Calculated mean nearest-neighbour distance and band gap of films that contain indium

This table shows the mean nearest-neighbour distance and band gap of 15 films that contain indium. None of the values is measured: all were calculated in GPAW 26.7.0 with PBEsol.

```
crystal        crystal structure                     film  mean nearest-neighbour distance (Å)  band gap (eV)
InS(010)                    Pnnm                   21.3 Å                               2.5408          0.000
In8CuAu(010)                C222                   17.9 Å                               2.7290          0.000
MgInPd6(100)                   –   8 Å, Mg at the surface                               2.7055          0.000
Al2InP3(100)               I-4m2                    7.9 Å                               2.3769          1.181
V2Ga4In(100)                   –   9 Å, In at the surface                               2.6102          0.000
In2S3(0001)                 R-3c                    8.8 Å                               2.5718          1.744
InI(001)                    Cmcm                    9.4 Å                               3.1616          1.573
In2BiSb(010)              P2_1/m                    7.2 Å                               3.0919          0.000
YIn3(111)             Cu3Au type                    5.3 Å                               3.0052          0.000
InC(0001)               P6_3/mmc                    7.5 Å                               2.2127          0.000
RbInTe2(101)                   –   8 Å, Rb at the surface                               2.9507          1.351
Al3In2N5(001)                  –  10 Å, In at the surface                               2.0301          0.369
InAs(10-10)             wurtzite                    3.7 Å                               2.5968          1.376
InP(110)             zinc blende                   16.7 Å                               2.5278          0.971
InSn(001)                      –   7 Å, Sn at the surface                               3.0417          0.000
```

The mean nearest-neighbour distance ranges from 2.0301 Å for Al3In2N5(001) to 3.1616 Å for InI(001). If we compare the band gap with the mean nearest-neighbour distance, no clear pattern appears in this set of crystals.